Crystals that contain chlorine and their calculated mean nearest-neighbour distance and minimum optical phonon frequency

We used SevenNet 0.13.0 with SevenNet-l3i5+D3(BJ) to calculate the mean nearest-neighbour distance and minimum optical phonon frequency of 15 crystals that contain chlorine, and the table summarizes what came out. The mean atomic mass needs no calculation, as it follows from the formula alone.

| crystal | mean atomic mass (u) | mean nearest-neighbour distance (Å) | min. optical phonon at Γ (cm⁻¹) |
|---|---|---|---|
| Be2InN2Cl (P-6m2) | 32.7 | 1.95 | 84.3 |
| Zn2PCl (P3m1) | 49.3 | 2.35 | 59.8 |
| HfTiCl8 (P2) | 51.0 | 2.32 | 44.0 |
| ScVCl8 (P2) | 37.9 | 2.29 | 42.5 |
| Rb2CaH2Cl2 (P4/mmm) | 40.6 | 2.69 | 38.4 |
| Cs2CaH2Cl2 (P4/mmm) | 54.1 | 2.77 | 33.0 |
| PCl3 (P6_3) | 34.3 | 2.07 | 31.8 |
| Cs3MgCl5 (I4/mcm) | 66.7 | 2.85 | 28.1 |
| SiCl3 (C2/m) | 33.6 | 2.05 | 24.7 |
| Se3Cl2 (P2_1/c) | 61.6 | 2.33 | 24.5 |
| AgBiCl4 (C2/m) | 76.4 | 2.73 | 23.8 |
| Cd3Bi2S2Cl8 (C2/m) | 73.5 | 2.62 | 15.1 |
| K2CaH2Cl2 (P4/mmm) | 27.3 | 2.62 | -42.2 |
| BaGaBCl2O3 (P6_3/m) | 42.1 | 1.92 | -72.0 |
| Na2CaH2Cl2 (P4/mmm) | 22.7 | 2.53 | -400.9 |

No consistent trend links the mean nearest-neighbour distance to the minimum optical phonon frequency in these data. The minimum optical phonon frequency follows no steady trend along Na2CaH2Cl2 -400.9 cm⁻¹, K2CaH2Cl2 -42.2 cm⁻¹, Rb2CaH2Cl2 38.4 cm⁻¹, Cs2CaH2Cl2 33.0 cm⁻¹, even though only one element changes down its group. Of all the crystals listed, Be2InN2Cl has the highest minimum optical phonon frequency (84.3 cm⁻¹) and Na2CaH2Cl2 the lowest (-400.9 cm⁻¹).

Where the phonon table shows a negative frequency, this denotes an imaginary frequency, so the structure cannot be considered stable in this form. Calculations of this kind leave open whether every crystal here can be made, and some of them exist only on paper.